Crystals that contain sulfur: calculated formation energy and refractive index

For 8 crystals that contain sulfur, the formation energy and refractive index were calculated with PBEsol using VASP, and the results are given below.

```
crystal,structure,formation energy (eV/atom),long-wavelength refractive index
Ga2CdS4,I-4,-0.70,2.47
MgZn2S3,P3m1,-1.00,2.32
Na3SbS4,I-43m,-0.78,2.25
CaCS3,R-3c,-0.61,2.25
Mg2SeS,I-42d,-1.31,2.11
Na4Mg2Se3S,Fmm2,-1.06,1.96
Ca2MgSO6,Fm-3m,-2.33,1.93
KS,P6_3/mmc,-0.19,1.86
```

Sorting by refractive index gives no clear order in formation energy. A mean formation energy of -1.43 eV/atom holds for the 4 crystals that contain magnesium, and a mean of -0.57 eV/atom for all others. Of all entries, KS has the highest formation energy, -0.19 eV/atom, and Ca2MgSO6 the lowest, -2.33 eV/atom.